We calculated the density, formation energy and volume per atom of 13 crystals that contain indium. The method was PBEsol+D3(BJ), and the runs were done in VASP.

| crystal | density (g/cm³) | formation energy (eV/atom) | volume per atom (Å³) |
|---|---|---|---|
| MgIn2O4 (spinel) | 6.0 | -2.02 | 12.590 |
| MgIn4CdO8 (F-43m) | 6.5 | -1.78 | 13.179 |
| In2CdO4 (spinel) | 7.0 | -1.56 | 13.712 |
| CuInS2 (P-4m2) | 5.0 | -0.55 | 20.178 |
| In2SeS (R3m) | 5.4 | -0.50 | 26.027 |
| InCuSeS (Pmm2) | 5.5 | -0.44 | 21.719 |
| Al2In4As5P (P3m1) | 5.1 | -0.19 | 25.137 |
| Al2In2SbAs3 (Pm) | 5.0 | -0.16 | 26.174 |
| Ga2In2SbAs3 (Pm) | 5.7 | -0.12 | 25.901 |
| Al2In2BiAs3 (Pm) | 5.6 | -0.10 | 26.705 |
| In3AuP2Te2 (P-4m2) | 6.4 | -0.08 | 27.991 |
| Al2In4Sb5P (P3m1) | 5.3 | 0.00 | 30.175 |
| GaInSbN (Pmm2) | 6.6 | 0.05 | 20.077 |

GaInSbN has the highest formation energy here, 0.05 eV/atom. MgIn2O4 has the lowest, -2.02 eV/atom. Put the formation energy next to the volume per atom. Where the formation energy is higher, the volume per atom is mostly larger as well. Compare GaInSbN with In2SeS. The formation energy is 0.05 eV/atom for GaInSbN and -0.50 eV/atom for In2SeS. The volume per atom is 20.077 Å³ for GaInSbN and 26.027 Å³ for In2SeS. So here the trend breaks, since the volume per atom of GaInSbN is smaller. Group the crystals. The 3 that contain oxygen have a mean formation energy of -1.79 eV/atom. The remaining ones have a mean of -0.21 eV/atom.